We calculated the volume per atom, minimum optical phonon frequency and maximum zone-centre phonon frequency without LO shift of 17 crystals that contain thorium. The method was PET-OMat-S, and the program was UPET 0.3.1.

| crystal | structure | volume per atom (Å³) | min. optical phonon at Γ (cm⁻¹) | max. phonon at Γ, no LO shift (cm⁻¹) |
|---|---|---|---|---|
| ThC12 | Fm-3m | 7.6 | -791.18 | 977.12 |
| ThFe2H2 | P6/mmm | 11.6 | 110.82 | 1075.80 |
| ThAl8Ni4 | I4/mmm | 14.9 | 84.92 | 367.95 |
| ThNi2Si2 | I4/mmm | 15.9 | 101.79 | 367.68 |
| ThZn4Co | Cmcm | 17.7 | 37.76 | 239.08 |
| ThPt2Si2 | I4/mmm | 18.1 | 51.54 | 393.49 |
| ThAl4Co | Cmcm | 18.1 | 85.25 | 408.42 |
| ThPt5 | P6/mmm | 18.7 | 17.34 | 225.12 |
| ThPt2Ge2 | I4/mmm | 19.4 | -53.18 | 248.79 |
| ThGa2 | P6/mmm | 22.4 | 56.94 | 256.07 |
| ThNiPb | P-62m | 22.8 | 43.75 | 155.08 |
| ThRu2Pb2 | I4/mmm | 23.2 | -32.56 | 218.45 |
| ThPtSn | half-Heusler | 26.4 | 108.08 | 134.46 |
| Th2Pd | I4/mcm | 26.8 | 37.34 | 142.04 |
| Th2In | I4/mcm | 30.8 | 52.41 | 168.20 |
| ThBi2 | P4/nmm | 32.5 | 38.09 | 108.03 |
| ThSi | P6_3/mmc | 33.4 | 61.58 | 249.76 |

Crystals with a larger volume per atom mostly have a lower maximum zone-centre phonon frequency without LO shift. There are exceptions. ThNiPb and ThSi are a counterexample. With 33.4 Å³ against 22.8 Å³, ThSi has the larger volume per atom. But its maximum zone-centre phonon frequency without LO shift is higher: 249.76 cm⁻¹, against 155.08 cm⁻¹ for ThNiPb. The same happens with ThGa2 and ThZn4Co. Here ThGa2 has the larger volume per atom (22.4 Å³, while ThZn4Co has 17.7 Å³). Still, ThGa2 has the higher maximum zone-centre phonon frequency without LO shift: 256.07 cm⁻¹ against 239.08 cm⁻¹.

A negative value in this table marks an imaginary phonon frequency. An imaginary frequency means that the structure is not stable in this form.